# Calculated volume per atom, elastic constant C33, longitudinal speed of sound and elastic constant C12 for crystals of space group R3m

I ran SevenNet-0 calculations in SevenNet for 6 crystals of space group R3m, and the table collects the resulting volume per atom, elastic constant C33, longitudinal speed of sound and elastic constant C12.

| crystal | volume per atom (Å³) | C33 (GPa) | longitudinal speed of sound (km/s) | C12 (GPa) |
|---|---|---|---|---|
| LiAlSe2 | 23.645 | 46.5 | 3.96 | 32.01 |
| HgSnCO | 16.965 | 179.2 | 4.37 | 86.32 |
| HfTa2Nb2C5 | 11.566 | 428.2 | 6.46 | 186.85 |
| BaZrO2 | 21.028 | 114.5 | 4.72 | 101.65 |
| Co2CuAg | 12.969 | 162.8 | 4.23 | 145.86 |
| AlGa4SbAs4 | 24.830 | 93.1 | 4.14 | 38.02 |

The volumes per atom range from 11.566 Å³ for HfTa2Nb2C5 up to 24.830 Å³ for AlGa4SbAs4. As a rule of thumb, the volume per atom and the elastic constant C33 pull in opposite directions here: where the volume per atom is larger, the elastic constant C33 tends to be lower. The tendency does not hold for HgSnCO compared with Co2CuAg. Although the volume per atom of HgSnCO is larger (16.965 Å³ against 12.969 Å³), its elastic constant C33, 179.2 GPa, is higher than the 162.8 GPa of Co2CuAg.

These calculations do not show which of the crystals can be made in practice. Some of them exist only on paper.